Table contents: band gaps of 8 crystals of space group I-4m2, from WC calculations performed with FLEUR. Geometries were taken from a preceding PBEsol relaxation. The mean atomic mass column is obtained from composition alone, not from the calculations.

```
crystal,mean atomic mass (u),band gap (eV)
SrGaCuP2,56.6,0.0
Al3AsP2,36.3,1.4
Al2GaP3,36.1,1.5
Al3SbAs2,58.8,1.1
Al2GaSb3,81.5,0.7
Ga2InSbAs2,87.6,0.0
Al2GaAs3,58.1,1.2
ZrNiRuSi2,61.4,0.0
```

The data show a general trend of mean atomic mass falling with increasing band gap. Compared with SrGaCuP2, Al3SbAs2 has a larger band gap (1.1 eV against 0.0 eV), while its mean atomic mass is higher (58.8 u against 56.6 u). Averaged over the 5 crystals that contain aluminium, the band gap is 1.2 eV. The other crystals average 0.0 eV. For Al2GaP3 1.5 eV, Al2GaAs3 1.2 eV, Al2GaSb3 0.7 eV, where a single element is replaced by its heavier homologue, the band gap falls at every step.